Crystals of two elements and their calculated density and volume per atom

The following table holds calculated values. It gives the density and volume per atom for 12 crystals of two elements. The calculations used MS-PBEl in VASP. The formula of each crystal gives its mean atomic mass. No calculation is involved in that value.

| crystal | structure | density (g/cm³) | mean atomic mass (u) | volume per atom (Å³) |
|---|---|---|---|---|
| Si5Ge7 | Pm | 4.13 | 54.1 | 21.74 |
| MnSi | CsCl type | 6.49 | 41.5 | 10.62 |
| VMo | CsCl type | 8.51 | 73.4 | 14.34 |
| CaF2 | Pnnm | 2.57 | 26.0 | 16.82 |
| NbS | WC type | 6.70 | 62.5 | 15.49 |
| NbSe | WC type | 8.11 | 85.9 | 17.59 |
| SnO2 | P4_2/nmc | 7.16 | 50.2 | 11.66 |
| Mg2Si | antifluorite | 1.97 | 25.6 | 21.55 |
| NbAl3 | I4/mmm | 4.53 | 43.5 | 15.94 |
| Ge3N4 | I-43d | 5.73 | 39.1 | 11.34 |
| InAg3 | I4/mmm | 10.01 | 109.6 | 18.18 |
| Si3Ge | R3m | 3.12 | 39.2 | 20.87 |

No crystal in the table has a density above that of InAg3, which is 10.01 g/cm³. None has a density below that of Mg2Si, which is 1.97 g/cm³. Where the density is higher, the mean atomic mass is usually higher too.

Compare MnSi with Si5Ge7. The density is higher for MnSi (6.49 g/cm³ against 4.13 g/cm³). The mean atomic mass is lower for MnSi (41.5 u against 54.1 u). This runs against the tendency. Si5Ge7 has heavier atoms than MnSi. One might expect it to be denser. Yet its volume per atom is 21.74 Å³, while that of MnSi is 10.62 Å³. Because density is mean atomic mass over volume per atom, the extra room makes Si5Ge7 less dense. Consider the 4 crystals that contain silicon. Their density has a mean of 3.93 g/cm³. The other crystals have a mean density of 6.67 g/cm³.